**Results for crystals that contain niobium: formation energy and minimum direct gap**

I computed the formation energy and minimum direct gap for 9 crystals that contain niobium with PBEsol, using VASP 6.6.1, and collect the results in the following table. Unlike the other columns, the mean atomic mass comes from the formula and not from any calculation.

| crystal | structure | formation energy (eV/atom) | minimum direct gap (eV) | mean atomic mass (u) |
|---|---|---|---|---|
| LiNbBr6 | R-3 | -1.1665 | 1.309 | 72.4 |
| NbAlPb2O6 | Amm2 | -2.2490 | 1.332 | 63.0 |
| Li2NbPO6 | R3 | -2.3820 | 3.396 | 23.4 |
| CsNaNb2O6 | P4/mmm | -2.4828 | 1.482 | 43.8 |
| Li2TaNbO6 | Amm2 | -2.5671 | 3.434 | 38.4 |
| Nb2O5 | Pmm2 | -2.7204 | 2.093 | 38.0 |
| SrNb6O16 | Amm2 | -2.8436 | 2.417 | 39.2 |
| Ba2Nb2O7 | Cmc2_1 | -3.0423 | 2.674 | 52.0 |
| YScTaNbO8 | P2 | -3.2652 | 3.904 | 44.6 |

The formation energy ranges from -3.2652 eV/atom for YScTaNbO8 up to -1.1665 eV/atom for LiNbBr6. The minimum direct gap and the formation energy tend to move in opposite directions: where the minimum direct gap is larger, the formation energy is mostly lower. I note an exception in Li2NbPO6 and Nb2O5: Li2NbPO6 has the larger minimum direct gap (3.396 eV, against 2.093 eV for Nb2O5), while its formation energy of -2.3820 eV/atom is higher than the -2.7204 eV/atom of Nb2O5. The 3 crystals that contain lithium have a mean formation energy of -2.0385 eV/atom. For the others the mean is -2.7672 eV/atom.